## A table of outward shift of the neighbours and maximum shift of a host atom for cadmium vacancies

The table below lists the outward shift of the neighbours and maximum shift of a host atom of 14 cadmium vacancies, calculated with PBE in GPAW 26.7.0.

| crystal | crystal structure | defect | mean outward shift of neighbours (Å) | max. shift of a host atom (Å) |
|---|---|---|---|---|
| CdSe | zinc blende | Cd vacancy, cell of 31 atoms | −0.2 | 0.163 |
| Zn2CdSe3 | P3m1 | Cd vacancy, cell of 23 atoms | −0.2 | 0.245 |
| Ga2CdTe4 | I-4 | Cd vacancy, cell of 34 atoms | −0.3 | 0.345 |
| ZnCd2Te3 | P3m1 | Cd vacancy (site 2 of 2), cell of 23 atoms | −0.2 | 0.242 |
| CdBr2 | – | Cd vacancy, sheet, cell of 35 atoms | 0.1 | 0.126 |
| Cd8Te6SeS | Pmm2 | Cd vacancy (next to 2 Se and 2 Te), cell of 31 atoms | −0.2 | 0.291 |
| CdCu2SnTe4 | I-42m | Cd vacancy, cell of 31 atoms | −0.2 | 0.217 |
| Al2Cd | I4/mmm | Cd vacancy, cell of 26 atoms | −0.1 | 0.271 |
| ZnCdTe2 | P3m1 | Cd vacancy, cell of 35 atoms | −0.3 | 0.304 |
| Cd4Hg2Te5S | P3m1 | Cd vacancy (site 4 of 4), cell of 35 atoms | −0.2 | 0.660 |
| Al2CdSe4 | spinel | Cd vacancy, cell of 27 atoms | 0.0 | 0.075 |
| MgCdGe2As4 | I-4 | Cd vacancy, cell of 31 atoms | −0.3 | 0.330 |
| Zn3CdSe2S2 | P3m1 | Cd vacancy, cell of 31 atoms | −0.2 | 0.174 |
| Cd2HgSeS2 | P3m1 | Cd vacancy (next to 1 S and 3 Se), cell of 23 atoms | −0.2 | 0.167 |

- There is a clear tendency in the table. Crystals whose maximum shift of a host atom is larger usually have an outward shift of the neighbours that is smaller.
- Not every pair follows this. For the Cd vacancy in Al2Cd and the Cd vacancy in CdSe the maximum shift of a host atom is 0.271 Å and 0.163 Å, and the outward shift of the neighbours is −0.1 Å and −0.2 Å, so the Cd vacancy in Al2Cd has the larger maximum shift of a host atom but the larger outward shift of the neighbours.
- Averaged over the 6 crystals that contain tellurium, the maximum shift of a host atom is 0.343 Å. The remaining crystals average 0.194 Å.